The minimum direct gap, estimated Vickers hardness and bulk modulus of crystals of space group I-4m2 as calculated

This table holds calculated minimum direct gap, estimated Vickers hardness and bulk modulus for 8 crystals of space group I-4m2. I ran the calculations in GPAW at the PBEsol level.

| crystal | minimum direct gap (eV) | estimated Vickers hardness (GPa) | bulk modulus (GPa) |
|---|---|---|---|
| In3AsP2 | 0.2 | 4.6 | 64.1 |
| Al2InAs3 | 1.0 | 5.2 | 66.7 |
| Al2InAsP2 | 1.7 | 5.8 | 75.5 |
| AlGa2As3 | 0.8 | 6.2 | 71.3 |
| Si2Sn | 0.3 | 6.6 | 70.9 |
| Si2Ge3Sn | 0.2 | 6.9 | 70.6 |
| Si4GeSn | 0.2 | 7.5 | 77.9 |
| Al2BAsP2 | 0.7 | 8.0 | 97.5 |

Of the crystals listed, Al2BAsP2 has the highest estimated Vickers hardness (8.0 GPa) and In3AsP2 the lowest estimated Vickers hardness (4.6 GPa). Crystals with a higher bulk modulus mostly have a higher estimated Vickers hardness as well. The tendency does not hold for Al2InAsP2 and Si2Ge3Sn. The bulk modulus of Al2InAsP2 is higher (75.5 GPa against 70.6 GPa), but its estimated Vickers hardness (5.8 GPa) is lower than that of Si2Ge3Sn (6.9 GPa).